Below are 12 crystals of space group P4/mmm that contain copper with their volume per atom, maximum zone-centre phonon frequency without LO shift and minimum optical phonon frequency. The values come from r2SCAN calculations in the unnamed plane-wave code.

| crystal | volume per atom (Å³) | max. phonon at Γ, no LO shift (cm⁻¹) | min. optical phonon at Γ (cm⁻¹) |
|---|---|---|---|
| LiNiCu2 | 11.1 | 455.25 | 169.5 |
| Al5CuWMo | 14.5 | 400.26 | 100.2 |
| Al6CuW | 14.8 | 370.51 | 52.4 |
| Al2NiCu | 12.3 | 360.96 | 156.6 |
| NbAlCu2 | 13.8 | 298.18 | 151.9 |
| CuW | 13.7 | 245.69 | 157.8 |
| NiCu2Hg | 13.3 | 216.56 | 100.5 |
| Ta2CuW | 15.9 | 197.23 | 98.4 |
| InCu2Au | 15.3 | 185.70 | 56.8 |
| In2Cu | 21.1 | 180.91 | 67.6 |
| GaCuTeSe | 20.5 | 177.98 | -42.0 |
| La2CuAu | 25.6 | 112.16 | 60.0 |

There is a general tendency for the volume per atom to decrease as the maximum zone-centre phonon frequency without LO shift increases. Compare Al6CuW with NiCu2Hg: the maximum zone-centre phonon frequency without LO shift is 370.51 cm⁻¹ and 216.56 cm⁻¹ respectively, so Al6CuW has the higher maximum zone-centre phonon frequency without LO shift, yet its volume per atom is larger (14.8 Å³ against 13.3 Å³). The maximum zone-centre phonon frequency without LO shift ranges from 112.16 cm⁻¹ for La2CuAu to 455.25 cm⁻¹ for LiNiCu2.

Negative values in the phonon table are to be read as imaginary frequencies. Their presence shows that the structure, as given, is unstable.